# Density and volume per atom calculated for crystals of space group P4/nbm

For 8 crystals of space group P4/nbm we calculated the density and volume per atom with PBE, using VASP 6.6.1. The results are collected in the table below.

| crystal | density (g/cm³) | volume per atom (Å³) |
|---|---|---|
| Hf4Si | 11.4 | 21.58 |
| In4Ru | 7.4 | 25.20 |
| Cd4Se | 7.1 | 24.62 |
| Zr4Sb | 6.6 | 24.44 |
| TaAl4 | 5.2 | 18.47 |
| GeP4 | 3.6 | 18.02 |
| Al4Co | 3.4 | 16.09 |
| CaGeH4 | 2.8 | 11.57 |

In general, the density tends to be higher where the volume per atom is larger. This tendency is not without exceptions. Cd4Se has a larger volume per atom than Hf4Si (24.62 Å³ against 21.58 Å³), yet its density is lower (7.1 g/cm³ against 11.4 g/cm³).

Density is obtained as the mean atomic mass over the volume per atom. For a mass in u and a volume in Å³, a factor of 1.6605 converts the quotient to g/cm³. In4Ru shows the largest volume per atom (25.20 Å³) and CaGeH4 the smallest (11.57 Å³).